### Calculated minimum direct gaps for crystals of three elements

The values in this table were calculated, not taken from elsewhere: minimum direct gaps for 6 crystals of three elements, from PBEsol+D3(BJ) runs in VASP. I used structures that had been relaxed beforehand with HSE06. The mean atomic mass did not need a calculation and simply followed from the chemical formula.

```
crystal           minimum direct gap (eV)  mean atomic mass (u)
Zn3HgSe4 (Cm)                       0.375                  89.1
Zn3CdSe4 (Cm)                       0.842                  78.1
AlSiP3 (Pnma)                       1.188                  29.6
MgZn3Se4 (Cm)                       1.353                  67.0
Bi2SeO2 (I4/mmm)                    1.380                 105.8
Mg2SbN3 (Cmc2_1)                    1.521                  35.4
```

The smallest minimum direct gap belonged to Zn3HgSe4 (0.375 eV) and the largest minimum direct gap to Mg2SbN3 (1.521 eV). Plotting the minimum direct gap against the mean atomic mass for these crystals gave no clear pattern. Averaged over the 3 crystals that contain zinc, the minimum direct gap was 0.857 eV. For the others the mean was 1.363 eV.